Listed: minimum optical phonon frequency and band gap of 19 crystals of three elements. All values were calculated with optB88-vdW in SIESTA.

```
crystal,structure,min. optical phonon at Γ (cm⁻¹),band gap (eV)
LiScO2,P6_3/mmc,-138.2,3.8
Mg2OsH6,Fm-3m,-164.4,3.4
Li3PS4,I-42m,93.1,2.6
BaSr3O4,Pm-3m,90.4,2.5
CaZnO2,I4_1/amd,-142.1,2.5
MgCdO2,Pmmn,101.1,1.1
B2PN,P-4m2,414.8,0.7
MoTeS,R3m,153.9,0.4
Zn2CdO3,P6_3mc,21.2,0.2
RbKAu2,Heusler,41.1,0.0
B2PN,P-6m2,-267.6,0.0
SnPb3O,Pm-3m,34.3,0.0
In2CO,P3m1,72.2,0.0
Rb2Sn2O5,P4/mmm,82.5,0.0
Hg2TeSe,R3m,13.5,0.0
Cd2AsI,R3m,33.5,0.0
LiMgBi,P4/nmm,50.7,0.0
Ti2SiGe,P-6m2,173.0,0.0
TaNbIr2,P4/mmm,83.0,0.0
```

No clear relation between the band gap and the minimum optical phonon frequency is seen in this table. The minimum optical phonon frequency of B2PN (P-4m2), 414.8 cm⁻¹, is the highest minimum optical phonon frequency in the table. At the other end stands B2PN (P-6m2) with −267.6 cm⁻¹. In the phonon table, imaginary frequencies are listed as negative values. A negative frequency indicates that the structure is not stable in the form computed.